The table lists 7 films that contain lithium together with their ionisation energy, mean nearest-neighbour distance and minimum direct gap, calculated with r2SCAN+D3(BJ) in the unnamed code.

\begin{tabular}{lrrrrr}
\hline
crystal & crystal structure & film & ionisation energy (eV) & mean nearest-neighbour distance (Å) & minimum direct gap (eV) \\
\hline
LiSbO3(11-20) & R-3 & 5.2 Å & 7.31 & 1.9311 & 2.624 \\
LiCuS(11-20) & P6\_3/mmc & 9.7 Å & 5.68 & 2.2863 & 2.786 \\
Li9Bi2Sb(001) & Immm & 21.0 Å & 4.04 & 2.7707 & 1.031 \\
Li2SnF6(10-10) & P-31m & 8.7 Å & 9.34 & 1.9344 & 6.583 \\
Li5NCl2(11-20) & R-3m & 7.2 Å & 3.54 & 2.0839 & 2.020 \\
LiZnP(110) & half-Heusler & 6.1 Å & 4.32 & 2.4056 & 1.617 \\
LiTaO3(11-20) & R3c & 5.1 Å & 6.60 & 1.8585 & 4.457 \\
\hline
\end{tabular}

Of all crystals listed, Li9Bi2Sb(001) has the largest mean nearest-neighbour distance (2.7707 Å) and LiTaO3(11-20) the smallest (1.8585 Å). Crystals with a larger mean nearest-neighbour distance tend to have a smaller minimum direct gap. Of LiCuS(11-20) and LiSbO3(11-20), it is LiCuS(11-20) that has the larger mean nearest-neighbour distance (2.2863 Å, against 1.9311 Å for LiSbO3(11-20)). Its minimum direct gap, however, is larger: 2.786 eV against 2.624 eV. Although the mean nearest-neighbour distance of LiSbO3(11-20) (1.9311 Å) is close to that of Li2SnF6(10-10) (1.9344 Å), their minimum direct gap differs markedly: 2.624 eV against 6.583 eV.